# Point defects in crystals that contain indium, change in volume per atom, distance to the site's neighbours and maximum gap near the Fermi level

This page lists the change in volume per atom, distance to the site's neighbours and maximum gap near the Fermi level of 16 point defects in crystals that contain indium. I calculated all values with PBEsol in VASP.

| crystal | crystal structure | defect | change in volume (%) | mean distance to neighbours (Å) | max. gap near the Fermi level (eV) |
|---|---|---|---|---|---|
| AlInO3 | R32 | Si-doped, cell of 40 atoms | −1.7 | 1.836 | 2.201 |
| Al2GaInO6 | Cm | N-doped, cell of 30 atoms | 0.5 | 2.041 | 2.121 |
| ScIn3O6 | R3 | 8.33% Cd | 0.5 | 2.273 | 1.866 |
| Ga2In2GeO8 | Cm | Al-doped, cell of 26 atoms | −1.4 | 1.948 | 1.559 |
| AlGaInP3 | Imm2 | Si-doped, cell of 30 atoms | 0.6 | 2.481 | 1.174 |
| AlGa3In2P6 | Cm | 8.33% Si | 0.7 | 2.416 | 0.973 |
| Al5InN6 | P3m1 | O-doped, cell of 48 atoms | 0.5 | 1.981 | 0.966 |
| Al2InN3 | P3m1 | Cd-doped, cell of 48 atoms | −0.1 | 2.166 | 0.925 |
| ZnIn2O4 | spinel | 25% Ge | −2.2 | 2.005 | 0.879 |
| In2CdSe4 | P-42m | S-doped, cell of 28 atoms | −0.7 | 2.507 | 0.870 |
| Ga3InP4 | R3m | Cd-doped, +3% biaxial strain in the (0001) plane, cell of 32 atoms | 0.4 | 2.524 | 0.606 |
| Y3Sc2InN6 | Pmm2 | 8.33% O | −0.6 | 2.389 | 0.582 |
| ScIn2Cu3O6 | P-3m1 | Pb-doped, cell of 36 atoms | 2.2 | 2.276 | 0.546 |
| Sc4InN5 | Immm | 25% Hf | 0.1 | 2.225 | 0.407 |
| Ga2InN3 | I-4m2 | Sn-doped, +2% biaxial strain in the (001) plane, cell of 30 atoms | 2.1 | 2.099 | 0.389 |
| AlGaIn2N4 | P3m1 | Si-doped, cell of 32 atoms | 0.1 | 1.839 | 0.375 |

Of all entries, Si-doped AlInO3 has the largest maximum gap near the Fermi level, at 2.201 eV, and Si-doped AlGaIn2N4 has the smallest, at 0.375 eV. Between maximum gap near the Fermi level and distance to the site's neighbours there is no clear pattern in this table.

I would not tell ZnIn2O4 with 25% Ge and S-doped In2CdSe4 apart by maximum gap near the Fermi level (0.879 eV and 0.870 eV), but their distance to the site's neighbours values, 2.005 Å and 2.507 Å, differ clearly. The 6 crystals that contain oxygen have a mean maximum gap near the Fermi level of 1.529 eV. The others average 0.727 eV.